Using the unnamed code at the r2SCAN level, we calculated the refractive index and minimum optical phonon frequency of 16 crystals of space group I4/mmm. The results are tabulated below. The calculations do not produce the mean atomic mass, which is determined by the formula of each crystal.

```
crystal   long-wavelength refractive index  min. optical phonon at Γ (cm⁻¹)  mean atomic mass (u)
Ca2SiO4                              1.870                           202.07                    25
BaO2                                 1.832                           168.59                    56
Zr2N2O                               2.301                           168.22                    45
Ca2ZnN2                              2.394                           162.72                    35
Sr2TiO4                              2.133                           117.48                    41
Ca4As2O                              2.631                           107.30                    47
Ba2GeO4                              2.035                           104.20                    59
Cd2SiO4                              2.097                           101.60                    45
Ba2SnO4                              1.998                            90.73                    65
Ba2HfO4                              2.017                            86.25                    74
Ba2PbO4                              2.152                            72.08                    78
Ba2HfS4                              2.467                            57.72                    83
K2Na3F5                              1.370                            57.35                    24
K2Na3Br5                             1.609                            29.15                    55
K2Na3I5                              1.719                            22.54                    78
SiPb2O4                              2.447                           −89.55                    72
```

Within this set, knowing the mean atomic mass of a crystal says little about its refractive index. For the 3 entries that contain sodium, the mean refractive index comes to 1.566. For all other entries it is 2.183. Along Ba2GeO4 2.035, Ba2SnO4 1.998, Ba2PbO4 2.152, in which a single element is replaced by the next one down its group, the refractive index rises at some steps and falls at others.

Phonon frequencies are tabulated with imaginary frequencies shown as negative values. A structure with at least one of these is not stable in this form.